# Computed values for crystals that contain aluminium: band gap, density and mean nearest-neighbour distance

For 9 crystals that contain aluminium I ran revPBE+D3(BJ) calculations in VASP 6.6.1. The table shows the resulting band gap, density and mean nearest-neighbour distance. The mean atomic mass column comes straight from the chemical formula, not from the calculations.

```
crystal             mean atomic mass (u)  band gap (eV)  density (g/cm³)  mean nearest-neighbour distance (Å)
AlB5N6 (P-6m2)                      13.8          2.170              2.4                               1.5264
AlP (zinc blende)                   29.0          1.587              2.4                               2.3461
Al4AsP3 (P-43m)                     34.5          1.255              2.8                               2.3622
AlAs (zinc blende)                  51.0          1.468              3.8                               2.4410
BaAlSiH (P3m1)                      48.4          0.743              4.0                               2.1288
AlB5As6 (P-6m2)                     44.2          0.000              4.1                               2.0312
Al3GaIn2As3P3 (Cm)                  58.2          1.469              4.2                               2.3991
AlInAsP (R3m)                       61.9          1.428              4.3                               2.4152
Al2Ga3InN6 (P3m1)                   38.5          0.830              5.4                               1.9343
```

The mean density is 4.6 g/cm³ among the 3 crystals that contain indium, against 3.2 g/cm³ among those that don't. I see a tendency for a higher mean atomic mass to come with a higher density, with a few entries that don't follow it.

One case that doesn't fit is AlAs compared with Al2Ga3InN6. The mean atomic mass of AlAs is 51.0 u and that of Al2Ga3InN6 is 38.5 u, but the density of AlAs (3.8 g/cm³) is lower than the 5.4 g/cm³ of Al2Ga3InN6. The density of AlAs is lower than that of Al2Ga3InN6 despite its heavier atoms, simply because the volume per atom of AlAs is 22.39 Å³, against 11.75 Å³ for Al2Ga3InN6.